## Surface energy and mean nearest-neighbour distance computed for films that contain niobium

Listed below are 15 films that contain niobium with their surface energy and mean nearest-neighbour distance, as calculated with PET-MAD-S 1.6 in UPET.

| crystal | crystal structure | film | surface energy (J/m²) | mean nearest-neighbour distance (Å) |
|---|---|---|---|---|
| Zr2Ti2NbN5(100) | C2/m | 18.2 Å | 2.77 | 2.11 |
| TaNbRu2(110) | P4/mmm | 8.5 Å | 2.63 | 2.64 |
| HfNbAlC(11-20) | P-3m1 | 4.8 Å | 2.53 | 2.29 |
| LiNbS3(11-20) | R3c | 12.6 Å | 0.34 | 2.32 |
| Nb2O5(010) | Pmmn | 6.4 Å | 0.79 | 1.86 |
| Nb2WMo(010) | Cmmm | 9.1 Å | 2.62 | 2.72 |
| Ti2NbAl3(10-10) | P-3m1 | 11.7 Å | 2.11 | 2.65 |
| NbSn2(010) | Fddd | 9.9 Å | 1.20 | 2.82 |
| NbAlN2(11-20) | R-3m | 7.2 Å | 2.87 | 2.01 |
| NbSi3C4(11-20) | R3m | 6.3 Å | 2.46 | 1.84 |
| TiNbSi4(110) | F222 | 8.4 Å | 2.59 | 2.48 |
| TiTaNb2C4(110) | P4mm | 4.4 Å | 1.89 | 2.15 |
| NbMo2(100) | Fmmm | 8.0 Å | 3.12 | 2.59 |
| NbMo3(0001) | R-3m | 4.6 Å | 3.10 | 2.49 |
| Nb2AsP(010) | Imm2 | 6.8 Å | 2.50 | 2.51 |

No crystal in the table exceeded NbSn2(010) in mean nearest-neighbour distance, which came to 2.82 Å, and none fell below NbSi3C4(11-20), at 1.84 Å. In these data, the surface energy did not follow the mean nearest-neighbour distance in any recognisable way. For HfNbAlC(11-20) the mean nearest-neighbour distance came to 2.29 Å and for LiNbS3(11-20) to 2.32 Å, almost the same, yet the surface energy was 2.53 J/m² for HfNbAlC(11-20) and 0.34 J/m² for LiNbS3(11-20).